The table lists the density of states near the Fermi level, Fermi velocity and maximum atomic spin moment of 13 crystals of two elements, calculated with WC in FLEUR. All calculations were performed on structures relaxed with PBE. The mean atomic mass follows directly from the formula of each crystal and is not a calculated result.

```
crystal             DOS within 0.2 eV of the Fermi level (states/eV per atom)  mean atomic mass (u)  mean Fermi velocity (×10⁵ m/s)  max. spin moment of an atom (μB)
MnGa (P4/mmm)                                                             0.5                    62                            5.13                               2.5
Fe2Co (Fmmm)                                                              0.7                    57                            3.75                               2.5
CrSe (wurtzite)                                                           0.7                    65                            2.85                               3.5
MnPt3 (Cu3Au type)                                                        0.8                   160                            4.03                               3.8
FeSi2 (fluorite)                                                          0.9                    37                            4.06                               0.0
CoPt (R-3m)                                                               1.1                   127                            3.80                               1.9
TiSi2 (fluorite)                                                          1.1                    35                            3.53                               0.0
CoRh (WC type)                                                            1.2                    81                            3.41                               1.9
FeRu (R-3m)                                                               1.3                    78                            3.79                               2.0
FeRu (CsCl type)                                                          1.4                    78                            3.75                               2.5
CoCu3 (Fm-3m)                                                             1.5                    62                            1.70                               1.5
Ni2Pt (I4/mmm)                                                            1.6                   104                            2.80                               0.7
MnNi (R-3m)                                                               1.8                    57                            2.63                               0.0
```

On the whole, the density of states near the Fermi level is lower where the Fermi velocity is higher, although the tendency is not strict. An exception is seen for FeRu (R-3m) and CrSe: FeRu (R-3m) has the higher Fermi velocity of the two (3.79 ×10⁵ m/s against 2.85 ×10⁵ m/s), yet its density of states near the Fermi level is higher (1.3 states/eV per atom against 0.7 states/eV per atom).

For FeSi2, a higher Fermi velocity is obtained than for Fe2Co (4.06 ×10⁵ m/s against 3.75 ×10⁵ m/s). Even so, the density of states near the Fermi level of FeSi2 (0.9 states/eV per atom) is higher than that of Fe2Co (0.7 states/eV per atom), so this pair runs counter to the tendency as well. For CrSe (2.85 ×10⁵ m/s) and Ni2Pt (2.80 ×10⁵ m/s), the Fermi velocity is nearly the same, whereas the density of states near the Fermi level is 0.7 states/eV per atom for the former and 1.6 states/eV per atom for the latter. The highest density of states near the Fermi level in the table is found for MnNi (1.8 states/eV per atom), the lowest for MnGa (0.5 states/eV per atom).